Minimum direct gaps of crystals of space group P4/mmm

Calculations with PBE in CP2K provided the minimum direct gaps of the 13 crystals of space group P4/mmm in the table. Atomic positions and cell parameters were taken from earlier relaxations with PBEsol. Mean atomic masses were computed from the formula of each crystal and are not results of the calculations.

```
crystal,minimum direct gap (eV),mean atomic mass (u)
Al7GaN8,3.3,23.17
KLaMg2O4,1.3,36.33
Ba2ZrHfO6,3.6,64.04
Sr2ScNbO6,1.0,40.91
Sc3InN4,0.3,38.21
SrZrAl2O6,2.4,32.88
Cs2LiInCl6,1.2,60.03
SrHfAl2O6,2.9,41.61
LiMg14SbO16,1.5,22.65
LiInTl2Cl6,1.6,74.32
SrTiAl2O6,0.9,28.54
KTlPb2I6,1.2,141.93
CaZrAl2O6,2.5,28.13
```

The data give no indication of a systematic dependence of the mean atomic mass on the minimum direct gap.